We ran GLLB-SC calculations in GPAW for 13 crystals that contain aluminium. The table shows the resulting effective hole mass, effective electron mass and band gap. Before these calculations, the structures were relaxed with a different method, PBEsol. Note the difference: the mean atomic mass is not computed. It is fixed by the formula.

```
crystal	structure	hole mass (mₑ)	mean atomic mass (u)	electron mass (mₑ)	band gap (eV)
AlInAs2	P3m1	0.219	73	0.08	1.20
Al3InN4	P3m1	0.865	31	0.31	2.65
AlBP2	R3m	0.371	25	0.34	1.02
Al3InN4	Pm	0.916	31	0.28	3.62
Sc2AlN3	C2/m	0.452	26	0.37	1.85
AlGa2InAs4	P-4m2	0.132	73	0.06	1.00
Al3InN4	C2/m	0.583	31	0.30	3.35
Al2GaP3	P3m1	0.326	36	0.35	2.67
AlInAs2	I-42d	0.189	73	0.08	1.66
GaAlN2	Pmn2_1	0.659	31	0.27	4.66
LiAlTe2	I-42d	0.484	72	0.39	3.95
AlGaAsP	P3m1	0.250	51	0.34	2.00
ScAlN2	R-3m	0.561	25	0.42	2.33
```

- Crystals with a larger band gap tend to have a larger effective hole mass as well.
- Take LiAlTe2 and Al3InN4 (P3m1). The band gap of LiAlTe2 is larger (3.95 eV vs. 2.65 eV), but its effective hole mass is smaller (0.484 mₑ vs. 0.865 mₑ). This goes against the trend.
- 6 crystals in the table contain nitrogen. Their mean effective hole mass is 0.673 mₑ. For the others, the mean is 0.282 mₑ.
- Al3InN4 (Pm) has the largest effective hole mass in the table, with 0.916 mₑ. AlGa2InAs4 has the smallest effective hole mass, with 0.132 mₑ.
- For Al3InN4 (P3m1) and Al2GaP3, the band gap is close: 2.65 eV versus 2.67 eV. The effective hole mass is not close: 0.865 mₑ versus 0.326 mₑ.